Here we list band gaps for 6 crystals that contain oxygen. The calculations used PW91 and were run in PySCF 2.15.1. Structure relaxation was done with PBE prior to the calculations listed here. The column for mean atomic mass is taken from the formula. No calculation was needed for it.

| crystal | band gap (eV) | mean atomic mass (u) |
|---|---|---|
| La2O3 (P-3m1) | 3.8 | 65.16 |
| MgO (rock salt) | 4.4 | 20.15 |
| PbTiO3 (cubic perovskite) | 1.6 | 60.61 |
| TiSnPb2O6 (P4/mmm) | 1.7 | 67.70 |
| NbPbO3 (cubic perovskite) | 0.0 | 69.62 |
| Eu3FeO (Pm-3m) | 0.0 | 105.54 |

Crystals with a higher mean atomic mass mostly have a smaller band gap. There are exceptions. Compare La2O3 and PbTiO3. La2O3 has the higher mean atomic mass, 65.16 u against 60.61 u. But its band gap is larger, 3.8 eV against 1.6 eV. 3 crystals in the table contain lead. Their mean band gap is 1.1 eV, against 2.7 eV for the rest.

With PW91, calculated band gaps tend to be smaller than measured gaps.